## Point defects in crystals that contain thorium: density of states near the Fermi level, change in volume per atom and distance to the site's neighbours

Here are the calculated density of states near the Fermi level, change in volume per atom and distance to the site's neighbours of 20 point defects in crystals that contain thorium. Method: PBEsol, run in the unnamed plane-wave code.

| crystal | crystal structure | defect | DOS within 0.4 eV of the Fermi level (states/eV per atom) | change in volume (%) | mean distance to neighbours (Å) |
|---|---|---|---|---|---|
| ThBaTe4 | C2/m | I-doped, cell of 36 atoms | 0.14 | 0.38 | 3.2743 |
| ThGeSe | I4/mmm | 10% Cl | 0.26 | -0.40 | 3.0387 |
| ThSiS | I4/mmm | Cl-doped, cell of 30 atoms | 0.26 | 0.11 | 2.9351 |
| ThWB4 | Cmmm | Mo-doped, cell of 24 atoms | 0.32 | -0.06 | 2.4302 |
| Th3B2C3 | P2/m | Ga-doped, cell of 32 atoms | 0.41 | 1.74 | 1.9192 |
| ThSb2 | Cmme | As-doped, +1.5% biaxial strain in the (110) plane, cell of 24 atoms | 0.44 | -0.64 | 3.1220 |
| ThNi2B2C | I4/mmm | Fe-doped, cell of 30 atoms | 0.49 | -0.04 | 2.0417 |
| ThGe2 | Cmmm | 25% Ba | 0.51 | 5.60 | 3.2925 |
| ThNi2Ge2 | I4/mmm | 25% Sb, +0.75% biaxial strain in the (001) plane | 0.51 | 2.98 | 2.5661 |
| ThRh2Si2 | I4/mmm | Ga-doped, cell of 25 atoms | 0.53 | 0.74 | 2.4880 |
| Th3In5 | Cmcm | Cd-doped, cell of 32 atoms | 0.56 | -0.13 | 3.2298 |
| ThAlRh | P-62m | Pt-doped, cell of 27 atoms | 0.63 | 0.38 | 2.7717 |
| ThSi2 | I4_1/amd | 25% La | 0.65 | 1.06 | 3.1562 |
| ThIr2 | cubic Laves | La-doped, cell of 24 atoms | 0.82 | 0.13 | 3.1972 |
| ThAl2 | cubic Laves | Ni-doped, cell of 24 atoms | 0.85 | -1.92 | 2.7029 |
| ThTc2Si2 | I4/mmm | La-doped, +1.6% biaxial strain in the (001) plane, cell of 25 atoms | 0.86 | 0.41 | 3.2883 |
| ThNi | Pnma | Mn-doped, cell of 32 atoms | 0.94 | -0.02 | 2.8601 |
| ThAu | Cmcm | Zr-doped, cell of 24 atoms | 0.98 | -1.76 | 2.9723 |
| Th8Cd3Cu | P422 | Ga-doped, cell of 24 atoms | 1.18 | -0.87 | 2.7532 |
| Th3Y | Cu3Au type | Sr-doped, cell of 32 atoms | 1.57 | 1.09 | 3.5945 |

In density of states near the Fermi level, I-doped ThBaTe4 sits at the bottom with 0.14 states/eV per atom. Sr-doped Th3Y sits at the top with 1.57 states/eV per atom. In this set, the density of states near the Fermi level does not follow the distance to the site's neighbours in any clear way. I-doped ThBaTe4 and La-doped ThTc2Si2 match closely in distance to the site's neighbours, at 3.2743 Å and 3.2883 Å. In density of states near the Fermi level they differ clearly, at 0.14 states/eV per atom and 0.86 states/eV per atom.